# Table of volume per atom and maximum atomic spin moment for crystals of three elements

The table lists the volume per atom and maximum atomic spin moment of 7 crystals of three elements, all calculated with AM05+U in VASP.

```
crystal,volume per atom (Å³),max. spin moment of an atom (μB)
Co3InN (Pm-3m),10.8,0.792
NiHgF3 (cubic perovskite),12.8,1.862
Sr3NiO4 (Pm-3m),15.4,1.741
GdYN2 (P-6m2),17.3,6.876
MgMnS2 (P-4m2),22.6,4.546
MgMnSe2 (P-4m2),26.3,4.569
MgMnTe2 (P-4m2),33.3,4.578
```

The volume per atom ranged from 10.8 Å³ for Co3InN to 33.3 Å³ for MgMnTe2. Crystals with a larger maximum atomic spin moment mostly had a larger volume per atom as well. The tendency did not hold for GdYN2 and MgMnSe2. GdYN2 had a maximum atomic spin moment of 6.876 μB and a volume per atom of 17.3 Å³, while MgMnSe2 had 4.569 μB and 26.3 Å³, so the larger maximum atomic spin moment came with the smaller volume per atom.